# Yttrium vacancies: defect formation energy and density of states near the Fermi level

For 8 yttrium vacancies, the defect formation energy and density of states near the Fermi level were calculated with PBEsol in VASP 6.6.1 and collected in the table below.

```
crystal    crystal structure                                                                 defect  defect formation energy (eV)  DOS within 0.4 eV of the Fermi level (states/eV per atom)
YSe                   I4/mmm     Y vacancy, −2% biaxial strain in the (001) plane, cell of 31 atoms                         0.773                                                        0.4
YSc                  WC type  Y vacancy, −2.4% biaxial strain in the (0001) plane, cell of 35 atoms                         1.713                                                        1.7
YHg                CsCl type                                            Y vacancy, cell of 31 atoms                         1.810                                                        0.9
YCu5                  P6/mmm                                            Y vacancy, cell of 35 atoms                         2.228                                                        0.5
Y2Pt2SiTe                R3m                             Y vacancy (10-fold site), cell of 23 atoms                         3.612                                                        0.3
Y3TlP4                 Pm-3m                                            Y vacancy, cell of 31 atoms                         5.277                                                        0.3
YAs                rock salt                                            Y vacancy, cell of 31 atoms                         6.372                                                        0.3
Y2BiO2                I4/mmm  Y vacancy, −0.75% biaxial strain in the (001) plane, cell of 24 atoms                         7.368                                                        0.2
```

A higher defect formation energy tended to go with a lower density of states near the Fermi level in this table. The Y vacancy in YHg and the Y vacancy in YSe did not fit this. The defect formation energy of the Y vacancy in YHg was higher (1.810 eV against 0.773 eV), but its density of states near the Fermi level, 0.9 states/eV per atom, was higher than the 0.4 states/eV per atom of the Y vacancy in YSe. The highest defect formation energy in the table belonged to the Y vacancy in Y2BiO2 (7.368 eV), the lowest to the Y vacancy in YSe (0.773 eV).

All defects were treated as neutral. Their energies refer to atoms exchanged with the pure elements.